Minimum direct gap, ionisation energy and electron affinity for films with (100) faces: calculated values

Below, the minimum direct gap, ionisation energy and electron affinity are listed for 8 films with (100) faces. These values were obtained from calculations with PBE+D4 in VASP 6.6.1. Structural relaxation had been carried out beforehand with PBEsol.

| crystal | crystal structure | film | minimum direct gap (eV) | ionisation energy (eV) | electron affinity (eV) |
|---|---|---|---|---|---|
| Al2O3(100) | C2/m | 11.5 Å | 4.557 | 6.92 | 2.490 |
| BaHCl(100) | P4/nmm | 8.7 Å | 3.602 | 4.81 | 1.225 |
| Ga2PN(100) | Pmn2_1 | 3.5 Å | 2.738 | 5.61 | 2.995 |
| MgZn2Te3(100) | – | 11 Å, Te at the surface | 2.010 | 5.33 | 3.328 |
| BaAl2Te4(100) | I422 | 12.7 Å | 1.820 | 5.38 | 3.564 |
| Mg5Zn10Te9Se6(100) | – | 11 Å, Se at the surface | 1.611 | 5.42 | 3.807 |
| Ga3Sb2As(100) | I-4m2 | 8.4 Å | 0.445 | 4.52 | 4.077 |
| CsLaCdN2(100) | Cmc2_1 | 7.4 Å | 0.309 | 2.48 | 2.184 |

The minimum direct gap is largest for Al2O3(100) (4.557 eV) and smallest for CsLaCdN2(100) (0.309 eV). The ionisation energy and the minimum direct gap broadly rise together: the crystals with a higher ionisation energy mostly have a larger minimum direct gap. This does not hold for Mg5Zn10Te9Se6(100) and BaHCl(100). The ionisation energy of Mg5Zn10Te9Se6(100) is higher (5.42 eV against 4.81 eV), but its minimum direct gap is smaller, at 1.611 eV against 3.602 eV.